Below, 9 crystals of space group P-6m2 are compared by their formation energy, effective hole mass, minimum direct gap and mean nearest-neighbour distance, each calculated with PBE as implemented in the unnamed plane-wave code.

| crystal | formation energy (eV/atom) | hole mass (mₑ) | minimum direct gap (eV) | mean nearest-neighbour distance (Å) |
|---|---|---|---|---|
| La2ScAlO6 | −3.25 | 2.37 | 3.3 | 2.06 |
| Al2CuAuO4 | −1.95 | 0.50 | 2.1 | 1.94 |
| ScAlBi2O6 | −2.08 | 1.44 | 1.6 | 2.06 |
| AuBiS2 | −0.19 | 0.49 | 1.6 | 2.43 |
| HfGaN2F | −1.12 | 0.26 | 1.5 | 1.99 |
| Sc3InN4 | −1.27 | 0.29 | 1.2 | 2.16 |
| CaZnO2 | −2.01 | 1.17 | 1.1 | 2.19 |
| Pb6TeSe4S | −0.46 | 0.38 | 0.9 | 3.03 |
| Mn2AsCl | −0.25 | 0.84 | 0.8 | 2.62 |

There is a general trend for the minimum direct gap to be smaller where the mean nearest-neighbour distance is larger. AuBiS2 does not fit this tendency: its mean nearest-neighbour distance is larger than that of Sc3InN4 (2.43 Å against 2.16 Å), yet its minimum direct gap is larger (1.6 eV against 1.2 eV).

The 3 crystals that contain aluminium have a mean minimum direct gap of 2.3 eV, compared with 1.2 eV for the rest. The minimum direct gap spans from 0.8 eV for Mn2AsCl up to 3.3 eV for La2ScAlO6.